Calculated mean nearest-neighbour distance, minimum direct gap and in-plane Young's modulus of sheets that contain bromine

For 15 sheets that contain bromine, the mean nearest-neighbour distance, minimum direct gap and in-plane Young's modulus given below were obtained from PBE calculations carried out in GPAW 26.7.0.

```json
[
  {"crystal": "HfBrN", "mean nearest-neighbour distance (Å)": 2.3466, "minimum direct gap (eV)": 2.10, "in-plane Young's modulus (N/m)": 144.4},
  {"crystal": "Hf2IBrN2", "mean nearest-neighbour distance (Å)": 2.4341, "minimum direct gap (eV)": 2.27, "in-plane Young's modulus (N/m)": 139.0},
  {"crystal": "ZrBrN", "mean nearest-neighbour distance (Å)": 2.3565, "minimum direct gap (eV)": 1.81, "in-plane Young's modulus (N/m)": 129.8},
  {"crystal": "Hf2BrN2Cl", "mean nearest-neighbour distance (Å)": 2.3654, "minimum direct gap (eV)": 2.44, "in-plane Young's modulus (N/m)": 127.3},
  {"crystal": "Zr2BrN2Cl", "mean nearest-neighbour distance (Å)": 2.3754, "minimum direct gap (eV)": 2.05, "in-plane Young's modulus (N/m)": 123.1},
  {"crystal": "Ti2BrN2Cl", "mean nearest-neighbour distance (Å)": 2.2474, "minimum direct gap (eV)": 1.47, "in-plane Young's modulus (N/m)": 116.5},
  {"crystal": "Hf2BrN2F", "mean nearest-neighbour distance (Å)": 2.2967, "minimum direct gap (eV)": 2.47, "in-plane Young's modulus (N/m)": 81.7},
  {"crystal": "ZnCdBr4", "mean nearest-neighbour distance (Å)": 2.6870, "minimum direct gap (eV)": 3.29, "in-plane Young's modulus (N/m)": 24.5},
  {"crystal": "CdBr2", "mean nearest-neighbour distance (Å)": 2.8186, "minimum direct gap (eV)": 3.24, "in-plane Young's modulus (N/m)": 22.3},
  {"crystal": "CaBr2", "mean nearest-neighbour distance (Å)": 2.9289, "minimum direct gap (eV)": 5.27, "in-plane Young's modulus (N/m)": 20.3},
  {"crystal": "SnIBr", "mean nearest-neighbour distance (Å)": 3.0950, "minimum direct gap (eV)": 2.64, "in-plane Young's modulus (N/m)": 15.0},
  {"crystal": "SnPbBr4", "mean nearest-neighbour distance (Å)": 3.0386, "minimum direct gap (eV)": 2.65, "in-plane Young's modulus (N/m)": 14.6},
  {"crystal": "PbBr2", "mean nearest-neighbour distance (Å)": 3.0781, "minimum direct gap (eV)": 3.15, "in-plane Young's modulus (N/m)": 14.3},
  {"crystal": "PbIBr", "mean nearest-neighbour distance (Å)": 3.1466, "minimum direct gap (eV)": 2.99, "in-plane Young's modulus (N/m)": 14.0},
  {"crystal": "InBr", "mean nearest-neighbour distance (Å)": 3.0230, "minimum direct gap (eV)": 2.42, "in-plane Young's modulus (N/m)": 11.9}
]
```

In-plane Young's modulus and mean nearest-neighbour distance are negatively correlated in this set: crystals whose in-plane Young's modulus is higher mostly have a smaller mean nearest-neighbour distance. Hf2IBrN2 and Hf2BrN2F run counter to this tendency. With 139.0 N/m, Hf2IBrN2 has a higher in-plane Young's modulus than Hf2BrN2F with 81.7 N/m, but a larger mean nearest-neighbour distance: 2.4341 Å compared with 2.2967 Å.